For 6 crystals of space group R32 that contain selenium, the density and mean nearest-neighbour distance were calculated with PBEsol using Quantum ESPRESSO, and the results are gathered in the following table. The mean atomic mass requires no calculation, since it is fixed by the chemical formula alone.

\begin{tabular}{lrrr}
\hline
crystal & density (g/cm³) & mean atomic mass (u) & mean nearest-neighbour distance (Å) \\
\hline
SrAl2B2Se7 & 3.23 & 59.7 & 2.1216 \\
VAlSe3 & 5.28 & 63.0 & 2.5191 \\
NaLiTa2Se6 & 6.32 & 86.6 & 2.5549 \\
KLiNb2Se6 & 4.98 & 70.6 & 2.5787 \\
LaYAl2Se6 & 5.51 & 75.6 & 2.5877 \\
GaInSe3 & 6.01 & 84.3 & 2.6095 \\
\hline
\end{tabular}

The largest mean nearest-neighbour distance in the table is found for GaInSe3, namely 2.6095 Å, and the smallest for SrAl2B2Se7, namely 2.1216 Å. On the whole, crystals with a larger mean nearest-neighbour distance also tend to have a higher mean atomic mass, although the tendency is not without exceptions. The comparison between LaYAl2Se6 and NaLiTa2Se6 does not fit this picture. The mean nearest-neighbour distance of LaYAl2Se6 is 2.5877 Å, larger than the 2.5549 Å of NaLiTa2Se6, but the mean atomic mass of LaYAl2Se6 is lower, at 75.6 u compared with 86.6 u.